Work function and density of states near the Fermi level of films with (111) faces

GPAW 26.7.0 calculations at the PBE level gave the work function and density of states near the Fermi level of 16 films with (111) faces shown in the table.

\begin{tabular}{lrrrr}
\hline
crystal & crystal structure & film & work function (eV) & DOS within 0.2 eV of the Fermi level (states/eV per atom) \\
\hline
Lu5H8I2(111) & – & 14 Å, I at the surface & 3.4 & 0.15 \\
MgCd3(111) & Cu3Au type & 10.3 Å & 3.9 & 0.45 \\
TaIr3(111) & Cu3Au type & 6.8 Å & 5.2 & 0.87 \\
PtSn2(111) & fluorite & 7.6 Å & 4.2 & 0.53 \\
ScPt3(111) & – & 9 Å, Sc at the surface & 4.8 & 0.96 \\
Ti2H3Br(111) & – & 10 Å, Br at the surface & 3.4 & 0.48 \\
InMo6(111) & – & 13 Å, In at the surface & 4.4 & 0.91 \\
Pt(111) & fcc & 16.0 Å & 5.6 & 1.98 \\
Co3Cu(111) & Cu3Au type & 4.1 Å & 5.0 & 0.87 \\
Lu5H8Br2(111) & – & 14 Å, Br at the surface & 3.7 & 0.15 \\
Fe3Ni3Pt2(111) & – & 9 Å, Ni at the surface & 4.9 & 0.99 \\
ScAlPt6(111) & – & 9 Å, Al at the surface & 5.0 & 0.91 \\
AgPt2(111) & – & 7 Å, Pt at the surface & 5.9 & 1.23 \\
Lu2Ga3Tl3(111) & – & 10 Å, Tl at the surface & 4.0 & 0.46 \\
Cu(111) & fcc & 8.4 Å & 4.8 & 0.34 \\
Ag(111) & fcc & 19.2 Å & 4.4 & 0.28 \\
\hline
\end{tabular}

Of the crystals in the table, 6 contain platinum. Their mean density of states near the Fermi level is 1.10 states/eV per atom, while that of the others is 0.50 states/eV per atom. A larger work function usually goes together with a higher density of states near the Fermi level in this table. The trend is broken by Ag(111) and Ti2H3Br(111). With 4.4 eV, Ag(111) has a larger work function than Ti2H3Br(111) with 3.4 eV, but the density of states near the Fermi level of Ag(111) (0.28 states/eV per atom) is lower than that of Ti2H3Br(111) (0.48 states/eV per atom).